**Computed longitudinal speed of sound and transverse speed of sound for crystals that contain cadmium**

For 10 crystals that contain cadmium, the longitudinal speed of sound and transverse speed of sound were calculated with PET-OMat-S in UPET. The results are given in the following table.

```
crystal,structure,longitudinal speed of sound (km/s),transverse speed of sound (km/s)
CdGePN,P3m1,4.922,2.7
V2MnCdO7,C2,5.363,2.5
ZnCdSn2As2P2,P1,4.291,2.4
ZnCd3Se4,P-43m,3.638,1.8
Mg3Zn5Cd2Te10,Pm,3.494,1.8
Cd6TeSe3S2,P2,3.572,1.8
MgCdAsCl,P3m1,3.487,1.7
ZnCdF4,I4_1/a,4.174,1.6
CdSnPbCl6,P312,3.373,1.6
CdAg2SiTe4,Ama2,2.830,1.2
```

The data indicate that transverse speed of sound and longitudinal speed of sound tend to increase together. A higher transverse speed of sound is mostly accompanied by a higher longitudinal speed of sound. One exception is Mg3Zn5Cd2Te10, compared with ZnCdF4. Although the transverse speed of sound of Mg3Zn5Cd2Te10 is higher (1.8 km/s against 1.6 km/s), its longitudinal speed of sound (3.494 km/s) is lower than that of ZnCdF4 (4.174 km/s). The highest longitudinal speed of sound in the table belongs to V2MnCdO7 (5.363 km/s). The lowest belongs to CdAg2SiTe4 (2.830 km/s). The calculations say nothing about whether these crystals can be made, and some of them have so far existed only on paper.